The following table gives the calculated mean nearest-neighbour distance and surface energy for each of 17 films that contain selenium. All values were obtained with MACE-MPA-0 in MACE 0.3.16.

| crystal | crystal structure | film | mean nearest-neighbour distance (Å) | surface energy (J/m²) |
|---|---|---|---|---|
| SnPb4TeSe4(010) | R3m | 4.3 Å | 2.8494 | 0.2 |
| SnPb2Se3(11-20) | P-3m1 | 4.3 Å | 2.8103 | 0.1 |
| Cd5Te4Se(100) | I-4m2 | 9.1 Å | 2.7717 | 0.2 |
| Cd3Te2Se(11-20) | P3m1 | 9.2 Å | 2.7351 | 0.2 |
| CdSe(10-10) | wurtzite | 15.2 Å | 2.6553 | 0.2 |
| Cd5TeSe2S2(100) | I-4m2 | 6.5 Å | 2.6068 | 0.3 |
| HgSe(10-10) | P3_121 | 13.5 Å | 2.5610 | 0.2 |
| InCuSe2(110) | I-42d | 8.1 Å | 2.4456 | 0.4 |
| Mg2CdSeS2(010) | Cmc2_1 | 7.1 Å | 2.4389 | 0.4 |
| Zn4CdSe5(100) | I-4m2 | 4.1 Å | 2.4284 | 0.2 |
| ZnCd2SeS2(100) | Imm2 | 6.1 Å | 2.4231 | 0.4 |
| Na2SeO(110) | P4/mmm | 4.1 Å | 2.4200 | 0.4 |
| RuSe2(100) | Pnnm | 9.8 Å | 2.4144 | 1.4 |
| ZnHgSeS(11-20) | R3m | 6.2 Å | 2.4074 | 0.3 |
| Al2Se3(010) | Cc | 10.0 Å | 2.3780 | 0.4 |
| LaCuSeO(100) | P4/nmm | 8.0 Å | 2.3668 | 0.7 |
| Cr3Se4(001) | C2/m | 5.7 Å | 2.3457 | 0.6 |

A general tendency may be observed here: the higher the surface energy, the smaller, as a rule, the mean nearest-neighbour distance. The tendency does not hold in every case. Compare Cd5TeSe2S2(100) and Zn4CdSe5(100): the former has the higher surface energy (0.3 J/m² against 0.2 J/m²), but its mean nearest-neighbour distance is larger (2.6068 Å against 2.4284 Å). The largest mean nearest-neighbour distance in the table belongs to SnPb4TeSe4(010) (2.8494 Å), the smallest to Cr3Se4(001) (2.3457 Å).